## Calculated change in volume per atom and distance to the site's neighbours for point defects in crystals that contain silicon

Here are 14 point defects in crystals that contain silicon. The change in volume per atom and distance to the site's neighbours in each row come from PET-OMAD-S calculations run in UPET.

```
crystal	crystal structure	defect	change in volume (%)	mean distance to neighbours (Å)
Zn2SiGeN4	Pc	12.5% Al	-0.377	1.9232
SiC	R3m	4.76% B	1.042	1.9309
Si4PbC5	P3m1	20% B	4.172	2.0257
TaSiC2	P3m1	8.33% In	0.576	2.2024
NbMoSiC	P3m1	11.1% B	0.484	2.2473
Si5C	P3m1	P-doped, cell of 24 atoms	4.718	2.3989
Si3Ge	P2/m	Al-doped, cell of 32 atoms	0.871	2.4259
SiSn5	P-3m1	P-doped, cell of 36 atoms	-1.472	2.4922
TiSi	Pnma	12.5% Mg	2.076	2.6608
MoSiGe	Pmn2_1	12.5% Al	0.014	2.7200
W3Si5Ge	Fmm2	Bi-doped, cell of 27 atoms	3.824	2.7460
TiPd2WSi4	P4/mmm	Cu-doped, cell of 32 atoms	-0.464	2.7860
Y5Si3	P6_3/mcm	Hf-doped, cell of 32 atoms	-1.676	2.9345
CaIn2Si2	P4mm	8.33% Pb	1.234	3.1775
```

The change in volume per atom ranges from -1.676 % for Hf-doped Y5Si3 up to 4.718 % for P-doped Si5C. Sorting by change in volume per atom does not bring the distance to the site's neighbours into any clear order. Of the crystals here, 5 contain carbon. The change in volume per atom averages 2.198 % among them and 0.448 % among the rest.